Computed maximum atomic spin moment, formation energy and volume per atom for crystals of space group P-3m1

Using PBE in VASP, we calculated the maximum atomic spin moment, formation energy and volume per atom of 6 crystals of space group P-3m1, and the results are listed below. The mean atomic mass is not a calculated result. It follows directly from the formula.

| crystal | max. spin moment of an atom (μB) | formation energy (eV/atom) | volume per atom (Å³) | mean atomic mass (u) |
|---|---|---|---|---|
| FeAuTe2 | 1.23 | 0.07 | 21.6 | 127 |
| HfTiCr4 | 0.00 | -0.08 | 14.1 | 72 |
| ZrTiMn4 | 1.31 | -0.21 | 13.5 | 60 |
| Ti5Cr2Cu21 | 3.39 | 0.11 | 13.3 | 60 |
| Ti3Mn7Cr2 | 2.01 | -0.02 | 12.6 | 53 |
| MnFe5 | 1.21 | 0.12 | 10.6 | 56 |

On the whole, mean atomic mass and volume per atom go together here: where the mean atomic mass is higher, the volume per atom is usually larger too. Exceptions exist. For MnFe5, the mean atomic mass is 56 u and the volume per atom 10.6 Å³, for Ti3Mn7Cr2 they are 53 u and 12.6 Å³, so the mean atomic mass of MnFe5 is higher while its volume per atom is smaller. On average, the volume per atom is 12.2 Å³ for the 3 crystals that contain manganese, and 16.3 Å³ for the others.